## Notes on shear modulus, density and transverse speed of sound of crystals that contain oxygen

The table below lists the shear modulus, density and transverse speed of sound of 13 crystals that contain oxygen, which I calculated with PBEsol in VASP.

| crystal | structure | shear modulus (GPa) | density (g/cm³) | transverse speed of sound (km/s) |
|---|---|---|---|---|
| MgZnO2 | P4/nmm | 94.40 | 5.3 | 4.23 |
| Sr3SiO | Pm-3m | 41.18 | 4.1 | 3.17 |
| SnO2 | Pbcn | 80.89 | 7.0 | 3.41 |
| Ga2O3 | R-3c | 94.91 | 6.4 | 3.85 |
| BaNbPO2 | P4/mmm | 72.49 | 5.8 | 3.55 |
| MgHfB2O6 | R-3 | 82.03 | 5.5 | 3.87 |
| HfSi2GeO8 | C2/m | 145.31 | 6.4 | 4.75 |
| RuO2 | Pa-3 | 162.20 | 7.9 | 4.53 |
| GeO2 | Cc | 12.09 | 3.6 | 1.84 |
| HfPbO3 | cubic perovskite | 92.81 | 10.4 | 2.99 |
| Sr4TiSnO8 | C2/m | 66.30 | 5.4 | 3.50 |
| Sr2ZnTeO6 | Fm-3m | 71.84 | 6.1 | 3.42 |
| Ba2NbAlO6 | Fm-3m | 104.39 | 6.5 | 4.00 |

Sorting by shear modulus roughly sorts by density too, since higher shear moduli tend to come with higher densities. One pair that does not fit is MgZnO2 (shear modulus 94.40 GPa, density 5.3 g/cm³) and Sr2ZnTeO6 (shear modulus 71.84 GPa, density 6.1 g/cm³). The shear modulus of MgZnO2 is higher, and still its density is lower. Likewise, HfSi2GeO8 does not follow the trend when set against HfPbO3: with 145.31 GPa its shear modulus is higher than the 92.81 GPa of HfPbO3, and still its density is lower (6.4 g/cm³ vs. 10.4 g/cm³).